### Computed band gap and mean nearest-neighbour distance for crystals that contain barium

The table lists the band gap and mean nearest-neighbour distance of 8 crystals that contain barium, which we calculate with GAM in VASP.

```
crystal	structure	band gap (eV)	mean nearest-neighbour distance (Å)
KBaV2O6	Fm-3m	0.00	2.1236
KBaHf2O6	Fm-3m	0.00	2.2709
KBaTa2O6	Fm-3m	0.00	2.2108
Ba2TaFeO6	P4/mmm	0.00	2.1698
BaCaSnO4	Cmc2_1	2.41	2.1952
BaSrSnO4	Cmc2_1	2.54	2.2238
BaSnPbO4	Cmc2_1	2.67	2.2012
BaMg2O3	Immm	3.33	2.1813
```

The mean nearest-neighbour distance and the band gap show no clear relation in this table. Crystals that contain potassium, 3 in number, reach a mean band gap of 0.00 eV, while the others reach 2.19 eV.